This table contains 14 nitrogen interstitials. For each, the maximum shift of a host atom, defect formation energy and density of states near the Fermi level were calculated with r2SCAN in VASP 6.6.1.

| crystal | crystal structure | defect | max. shift of a host atom (Å) | defect formation energy (eV) | DOS within 0.4 eV of the Fermi level (states/eV per atom) |
|---|---|---|---|---|---|
| Hf | hcp | N interstitial, cell of 37 atoms | 0.0 | −4.5 | 0.74 |
| TiAl | WC type | N interstitial, cell of 37 atoms | 0.1 | −2.1 | 0.90 |
| ScAl3 | Cu3Au type | N interstitial, cell of 33 atoms | 0.1 | −0.7 | 0.33 |
| Al3Ga3PN5 | P3m1 | N interstitial, cell of 37 atoms | 0.9 | −0.4 | 0.08 |
| Ta2Si | I4/mcm | N interstitial, cell of 25 atoms | 0.1 | −0.2 | 0.51 |
| IrSi2 | fluorite | N interstitial, cell of 49 atoms | 0.6 | 0.9 | 0.32 |
| Co | fcc | N interstitial, cell of 28 atoms | 0.1 | 1.2 | 0.82 |
| GaIn2Te3 | P-3m1 | N interstitial, cell of 25 atoms | 0.9 | 1.8 | 0.38 |
| KCu4Se3 | P4/mmm | N interstitial, cell of 33 atoms | 0.8 | 2.1 | 0.39 |
| Zr4HfN5 | I4/m | N interstitial, cell of 31 atoms | 0.3 | 2.3 | 0.27 |
| Ti2N | P4_2/mnm | N interstitial, cell of 25 atoms | 0.1 | 2.7 | 0.44 |
| WMo3N4 | P-6m2 | N interstitial, cell of 33 atoms | 0.5 | 2.9 | 0.35 |
| ZrTiN2 | P-6m2 | N interstitial, cell of 37 atoms | 0.7 | 3.0 | 0.29 |
| Ir3W | P6_3/mmc | N interstitial, cell of 25 atoms | 0.2 | 3.3 | 0.57 |

As a tendency, the crystals with the larger maximum shifts of a host atom have the lower densities of states near the Fermi level. Compared with the N interstitial in Zr4HfN5, the N interstitial in GaIn2Te3 has a larger maximum shift of a host atom (0.9 Å against 0.3 Å) but a density of states near the Fermi level that is higher (0.38 states/eV per atom against 0.27 states/eV per atom). This pair runs against the tendency.

All defects carry no charge. Their energies refer to exchange of atoms with the pure elements.